### Net spin moment per atom and volume per atom of crystals that contain fluorine

The table listed the net spin moment per atom and volume per atom of 9 crystals that contain fluorine, calculated with PBE+U in VASP 6.6.1.

```
crystal	net moment per atom (μB)	volume per atom (Å³)
K2TiFe3F12 (C2/m)	0.22	16.74
VCrOF5 (P1)	0.17	13.21
NaTl2FeF6 (Fm-3m)	0.50	16.05
RbInCoF6 (Imma)	0.00	17.95
Li2VNiF7 (Imma)	0.00	12.07
LiCrCdF6 (P-31c)	0.33	12.61
CoCu2F4 (P4_122)	0.00	14.08
Rb2TlFeF6 (Fm-3m)	0.00	19.67
GdTi3F15 (R3m)	0.37	13.52
```

No clear relation between the volume per atom and the net spin moment per atom appeared in this table.